Using GPAW with local orbitals and LDA, I worked out the band gap, electron affinity and ionisation energy of 7 sheets that contain tellurium. The results are gathered in the table. The atomic positions and cells had been relaxed with PBE+D3(BJ) before I ran these calculations.

| crystal | form | band gap (eV) | electron affinity (eV) | ionisation energy (eV) |
|---|---|---|---|---|
| Bi2Te3 | single layer | 1.02 | 4.371 | 5.393 |
| BiSbTe3 | parallel, Te over Te | 0.61 | 4.344 | 4.954 |
| GaTe | single layer | 1.45 | 3.811 | 5.260 |
| BiSbTeSe2 | turned 180°, Se over Te | 0.57 | 4.789 | 5.360 |
| MoTeS | 2 layers | 0.89 | 4.279 | 5.168 |
| BiSb3Te5Se | 2 layers | 0.37 | 4.481 | 4.853 |
| Sb2TeSe2 | 3 layers | 0.31 | 4.785 | 5.093 |

The band gap and the electron affinity largely move against each other: the larger the one, the smaller the other, as a rule. The rule does not hold for Bi2Te3 compared with BiSbTe3. Its band gap is larger (1.02 eV versus 0.61 eV), but its electron affinity is larger (4.371 eV versus 4.344 eV). The 3 crystals that contain selenium average 4.685 eV in electron affinity. The remaining ones average 4.201 eV.